The table covers 14 point defects in crystals that contain iridium. Each row gives the distance to the site's neighbours and change in volume per atom as calculated with SevenNet-l3i5 in SevenNet 0.13.0.

\begin{tabular}{lrrrr}
\hline
crystal & crystal structure & defect & mean distance to neighbours (Å) & change in volume (\%) \\
\hline
TiIrO4 & Cmmm & 3.12\% N & 2.00 & 0.434 \\
Al2CuIr & P6\_3mc & Co-doped, cell of 32 atoms & 2.56 & -1.334 \\
FeNi4Ir2Ge & Pmmm & 12.5\% Cu, −0.5\% biaxial strain in the (100) plane & 2.60 & 0.340 \\
Al6Ni2IrRu3 & P4mm & Cu-doped, cell of 24 atoms & 2.61 & 0.697 \\
Ti3IrSi4 & Pm & 25\% Ga & 2.62 & 2.228 \\
Co7Ir3 & P3m1 & 14.3\% Ni & 2.63 & 0.854 \\
CoIr & P4/nmm & 12.5\% Mn & 2.64 & -1.985 \\
IrRu & R-3m & Fe-doped, cell of 32 atoms & 2.69 & -0.434 \\
IrSb3 & Im-3 & Pd-doped, cell of 32 atoms & 2.70 & 0.500 \\
PtIr6 & Immm & 25\% Co & 2.72 & -1.058 \\
PtIr7 & Cmmm & Ga-doped, cell of 32 atoms & 2.74 & -0.279 \\
Ir & fcc & 6.25\% Ag & 2.78 & 0.412 \\
Al3Ir & P6\_3/mmc & 5.56\% Pt & 2.78 & 0.241 \\
Ir5Sn7 & I4mm & 14.3\% Sb & 3.02 & 0.245 \\
\hline
\end{tabular}

I could not find a consistent link between the distance to the site's neighbours and the change in volume per atom in these data. Of all entries, Ir5Sn7 with 14.3% Sb has the largest distance to the site's neighbours (3.02 Å), while the distance to the site's neighbours of TiIrO4 with 3.12% N is smallest (2.00 Å). Compare Co7Ir3 with 14.3% Ni and CoIr with 12.5% Mn: almost equal in distance to the site's neighbours (2.63 Å vs. 2.64 Å), yet the change in volume per atom differs clearly (0.854 % vs. -1.985 %).